### Calculated formation energies of crystals that contain antimony

The table below lists the calculated formation energies of 10 crystals that contain antimony, obtained with PBE in Quantum ESPRESSO 7.5. The mean atomic mass is not a calculated result: it follows directly from the formula.

```json
[
  {"crystal": "TiPbSb2 (R3m)", "mean atomic mass (u)": 124.6, "formation energy (eV/atom)": 0.13},
  {"crystal": "In6Sb5N (P-4m2)", "mean atomic mass (u)": 109.3, "formation energy (eV/atom)": 0.07},
  {"crystal": "In5Bi2Sb3 (R3m)", "mean atomic mass (u)": 135.7, "formation energy (eV/atom)": -0.06},
  {"crystal": "GaIn3Sb2P2 (R3m)", "mean atomic mass (u)": 90.0, "formation energy (eV/atom)": -0.10},
  {"crystal": "Al3GaSb4 (P3m1)", "mean atomic mass (u)": 79.7, "formation energy (eV/atom)": -0.16},
  {"crystal": "Ga2In3Sb3As2 (Imm2)", "mean atomic mass (u)": 99.9, "formation energy (eV/atom)": -0.16},
  {"crystal": "AlGa3Sb2As2 (R3m)", "mean atomic mass (u)": 78.7, "formation energy (eV/atom)": -0.23},
  {"crystal": "VGaSb4Se10 (Cm)", "mean atomic mass (u)": 87.3, "formation energy (eV/atom)": -0.25},
  {"crystal": "La4SbP3 (Pm-3m)", "mean atomic mass (u)": 96.3, "formation energy (eV/atom)": -1.44},
  {"crystal": "TaNbSb2O10 (P1)", "mean atomic mass (u)": 48.4, "formation energy (eV/atom)": -1.97}
]
```

Formation energy and mean atomic mass tend to move together here, a higher formation energy mostly coming with a higher mean atomic mass. Compare Al3GaSb4 with La4SbP3. With -0.16 eV/atom against -1.44 eV/atom, Al3GaSb4 has the higher formation energy, and still its mean atomic mass is lower: 79.7 u against 96.3 u. Reading down the column, TiPbSb2 has the highest formation energy, 0.13 eV/atom, and TaNbSb2O10 the lowest, -1.97 eV/atom.